### Data set of films that contain hafnium: work function, density of states near the Fermi level and surface energy

Here you will find 13 films that contain hafnium, each with its work function, density of states near the Fermi level and surface energy. None of these values are measured. They come from PBEsol calculations run in Quantum ESPRESSO.

| crystal | crystal structure | film | work function (eV) | DOS within 0.2 eV of the Fermi level (states/eV per atom) | surface energy (J/m²) |
|---|---|---|---|---|---|
| HfTiN2(100) | C2/m | 4.6 Å | 3.88 | 0.724 | 3.061 |
| ZrHf(10-10) | R-3m | 5.4 Å | 3.89 | 1.315 | 1.747 |
| Hf2TiC3(001) | Immm | 9.6 Å | 3.36 | 0.257 | 3.796 |
| Hf2NbN3(001) | Immm | 19.0 Å | 3.67 | 0.416 | 2.974 |
| ZrHf2CN2(10-10) | P-3m1 | 8.4 Å | 3.85 | 0.316 | 3.057 |
| ZrHfC2(100) | P4/nmm | 4.9 Å | 3.63 | 0.554 | 3.801 |
| Hf4CN3(11-20) | R-3m | 8.0 Å | 3.41 | 0.478 | 3.243 |
| ZrHfNbN3(110) | I4mm | 8.9 Å | 2.55 | 0.359 | 1.539 |
| HfAlPd(110) | half-Heusler | 8.7 Å | 3.97 | 1.042 | 1.694 |
| HfTi5N6(100) | C2/m | 9.0 Å | 3.24 | 0.368 | 2.919 |
| Hf4NbC5(110) | I4/mmm | 4.6 Å | 3.22 | 0.246 | 2.051 |
| HfTiNb2C4(010) | C2/m | 4.7 Å | 3.88 | 0.569 | 3.748 |
| HfTaC2(10-10) | R-3m | 4.6 Å | 4.35 | 0.566 | 4.272 |

The largest work function here is that of HfTaC2(10-10), 4.35 eV, and the smallest is that of ZrHfNbN3(110), 2.55 eV. As a rule, the work function is larger where the density of states near the Fermi level is higher. This is a tendency, not a strict law. Compare Hf4CN3(11-20) with ZrHf2CN2(10-10). Although Hf4CN3(11-20) has the higher density of states near the Fermi level (0.478 states/eV per atom, against 0.316 states/eV per atom), its work function of 3.41 eV is smaller than the 3.85 eV of ZrHf2CN2(10-10). The same happens for HfTiN2(100) and HfTaC2(10-10). Although HfTiN2(100) has a higher density of states near the Fermi level (0.724 states/eV per atom, against 0.566 states/eV per atom for HfTaC2(10-10)), its work function is smaller, at 3.88 eV compared with 4.35 eV. The 4 crystals that contain niobium have a mean work function of 3.33 eV. The others have a mean of 3.73 eV.